The 8 point defects in crystals that contain zinc in the table below were calculated with MACE-MPA-0 in MACE, and for each we give the distance to the site's neighbours and change in volume per atom.

| crystal | crystal structure | defect | mean distance to neighbours (Å) | change in volume (%) |
|---|---|---|---|---|
| ZrZnNi4 | F-43m | Hf-doped, cell of 24 atoms | 2.8344 | -0.41 |
| Zn5Hg3S8 | P3m1 | Pb-doped, cell of 48 atoms | 2.7666 | 0.92 |
| Zn3Al2Se6 | R3 | 16.7% In | 2.6435 | 1.27 |
| ZnS | P6_3mc | Pd-doped, cell of 36 atoms | 2.4139 | 0.42 |
| Cu2ZnSnS4 | I-4 | Ga-doped, cell of 40 atoms | 2.3369 | 1.13 |
| Zn8SeS7 | Pm | 12.5% Al | 2.3170 | -0.39 |
| InGaZnO4 | R3m | Mn-doped, cell of 49 atoms | 2.1178 | -1.00 |
| MgZn5O6 | R3 | In-doped, cell of 24 atoms | 2.1081 | 3.24 |

At the top end of the change in volume per atom values sits In-doped MgZn5O6 with 3.24 %. At the bottom end is Mn-doped InGaZnO4 with -1.00 %. We find no clear relation between the distance to the site's neighbours and the change in volume per atom in this table. For Mn-doped InGaZnO4 and In-doped MgZn5O6 the distance to the site's neighbours is nearly the same, 2.1178 Å and 2.1081 Å, whereas the change in volume per atom differs clearly: -1.00 % for Mn-doped InGaZnO4 and 3.24 % for In-doped MgZn5O6.